# Volume per atom and minimum optical phonon frequency across crystals of space group I4mm that contain oxygen

Below are 12 crystals of space group I4mm that contain oxygen. The volume per atom and minimum optical phonon frequency in the table come from PBEsol calculations run in Quantum ESPRESSO.

| crystal | volume per atom (Å³) | min. optical phonon at Γ (cm⁻¹) |
|---|---|---|
| SrLaAlO4 | 12.5 | 119.7 |
| ScBiTeO2 | 17.8 | 57.2 |
| BaSrTi2O6 | 12.3 | -77.6 |
| SrLaGaO4 | 13.1 | 92.8 |
| CaLaAlO4 | 12.0 | 131.8 |
| HfGeN2O | 15.2 | 144.7 |
| HfTiPb2O6 | 13.2 | -35.2 |
| BaLaAlO4 | 13.4 | 102.2 |
| Ca4SbAsO | 23.6 | 88.0 |
| ZrHfN2O | 17.3 | 167.2 |
| HfTiN2O | 15.5 | 174.6 |
| ZrTiGe2O6 | 13.1 | -186.3 |

The extremes of the volume per atom are Ca4SbAsO at 23.6 Å³ and CaLaAlO4 at 12.0 Å³. There is no clear trend between the volume per atom and the minimum optical phonon frequency here. Read the negative values in the phonon table as imaginary frequencies. An imaginary frequency tells you the structure is not stable in this form.